The table below gives the volume per atom and elastic constant C11 of 11 crystals of space group P6_3/mmc, calculated with optB88-vdW in CP2K.

| crystal | volume per atom (Å³) | C11 (GPa) |
|---|---|---|
| Si | 20.4 | 184 |
| Ge | 24.2 | 113 |
| GaP | 25.3 | 184 |
| BP | 16.2 | 398 |
| Sn | 37.5 | 62 |
| ReTe2 | 27.8 | 97 |
| LiTaTe2 | 23.2 | 115 |
| WS2 | 18.4 | 240 |
| WTe2 | 27.2 | 124 |
| WSe2 | 21.3 | 181 |
| LiTaSe2 | 18.4 | 159 |

At 37.5 Å³, the volume per atom of Sn exceeds that of every other entry, and at 16.2 Å³, the volume per atom of BP is below all the rest. As a rule, though not without exceptions, the crystals with a higher elastic constant C11 are those with a smaller volume per atom. An exception is GaP compared with LiTaSe2: although the elastic constant C11 of GaP is higher (184 GPa against 159 GPa), its volume per atom is larger (25.3 Å³ against 18.4 Å³). The volume per atom increases steadily through the series WS2 18.4 Å³, WSe2 21.3 Å³, WTe2 27.2 Å³, which differs only in one element taken from successive rows of the same group.